The table lists volume per atom and density for 9 crystals of three elements, calculated with vdW-DF-C09 in SIESTA 5.4.2. Mean atomic masses are fixed by the formulas and need no calculation.

| crystal | structure | volume per atom (Å³) | density (g/cm³) | mean atomic mass (u) |
|---|---|---|---|---|
| Bi4Se5S | Pm | 28.399 | 7.38 | 126.28 |
| Sn2SeS | Pmm2 | 26.032 | 5.56 | 87.11 |
| Ga3InAs4 | P-43m | 24.597 | 5.26 | 77.96 |
| Y2Mg3Cd5 | Amm2 | 23.668 | 5.70 | 81.28 |
| CdSn3S4 | C2/m | 23.477 | 5.28 | 74.60 |
| MoSeS | P6_3mc | 18.645 | 6.14 | 68.99 |
| NbWS4 | P-6m2 | 17.992 | 6.23 | 67.50 |
| GeSnO4 | I-4m2 | 12.675 | 5.58 | 42.56 |
| ZnNiCu2 | P4/mmm | 11.403 | 9.14 | 62.79 |

A higher mean atomic mass tends to go with a larger volume per atom. Compare Y2Mg3Cd5 with Ga3InAs4. With 81.28 u, Y2Mg3Cd5 has the higher mean atomic mass (against 77.96 u), yet its volume per atom of 23.668 Å³ is smaller than the 24.597 Å³ of Ga3InAs4. Averaged over the 3 crystals that contain selenium, the volume per atom is 24.359 Å³. Over the remaining crystals it is 18.969 Å³. Of all entries, Bi4Se5S has the largest volume per atom (28.399 Å³) and ZnNiCu2 the smallest (11.403 Å³).